# Results for crystals of space group P4mm: density of states near the Fermi level, c-axis Drude plasma energy, lattice parameter a and product of resistivity and mean free path

Using the unnamed code with r2SCAN, we computed the density of states near the Fermi level, c-axis Drude plasma energy, lattice parameter a and product of resistivity and mean free path of 18 crystals of space group P4mm. The table gives the values.

```
crystal     DOS within 0.2 eV of the Fermi level (states/eV per atom)  c-axis Drude plasma energy (eV)  a (Å)  resistivity × mean free path (×10⁻¹⁶ Ω m²)
Ti2W2SiGe                                                         0.6                             2.90   3.69                                        12.2
Ti2Mo2SiGe                                                        0.6                             2.97   3.66                                        11.5
TiWGe2                                                            0.5                             3.15   3.39                                        11.8
TiAlWMo                                                           0.5                             1.96   3.23                                        18.7
NbAlRhW                                                           0.7                             2.98   3.19                                        11.2
Ti2CuRu                                                           0.9                             4.36   3.16                                        10.2
TiCuRhW                                                           0.7                             2.87   3.13                                        12.8
TiAgRuW                                                           0.5                             2.12   3.10                                        15.9
TiIrRuW                                                           0.9                             2.40   3.04                                         9.9
NbGaRhRu                                                          0.6                             4.27   3.02                                        11.1
Al3NiRhRu                                                         0.3                             3.84   2.98                                        16.8
AlRhRuMo                                                          0.6                             5.33   2.86                                         8.0
VIrRuGe                                                           0.8                             5.87   2.86                                         7.7
TaAlCoPt                                                          0.5                             4.22   2.81                                        13.6
TiAlCoCu                                                          0.6                             3.45   2.81                                        11.9
TaAl3Cu2                                                          0.4                             4.98   2.77                                        10.0
CuPtIrRu                                                          0.7                             5.10   2.72                                         8.0
PtRhRu2                                                           1.1                             6.92   2.69                                         4.5
```

On the whole, the c-axis Drude plasma energy tended to be lower where the product of resistivity and mean free path was larger. TaAlCoPt and TiIrRuW went against the tendency. The product of resistivity and mean free path was larger for TaAlCoPt (13.6 ×10⁻¹⁶ Ω m²) than for TiIrRuW (9.9 ×10⁻¹⁶ Ω m²), while the c-axis Drude plasma energy of TaAlCoPt (4.22 eV) was higher than that of TiIrRuW (2.40 eV). Another case that did not fit was Al3NiRhRu compared with Ti2W2SiGe. With 16.8 ×10⁻¹⁶ Ω m², Al3NiRhRu had the larger product of resistivity and mean free path of the two (Ti2W2SiGe: 12.2 ×10⁻¹⁶ Ω m²). Its c-axis Drude plasma energy, however, was higher, with 3.84 eV for Al3NiRhRu and 2.90 eV for Ti2W2SiGe. PtRhRu2 came out with the highest c-axis Drude plasma energy, 6.92 eV, while TiAlWMo had the lowest c-axis Drude plasma energy, 1.96 eV. TiIrRuW and TaAl3Cu2 had nearly the same product of resistivity and mean free path (9.9 ×10⁻¹⁶ Ω m² and 10.0 ×10⁻¹⁶ Ω m²) but clearly different c-axis Drude plasma energies (2.40 eV and 4.98 eV).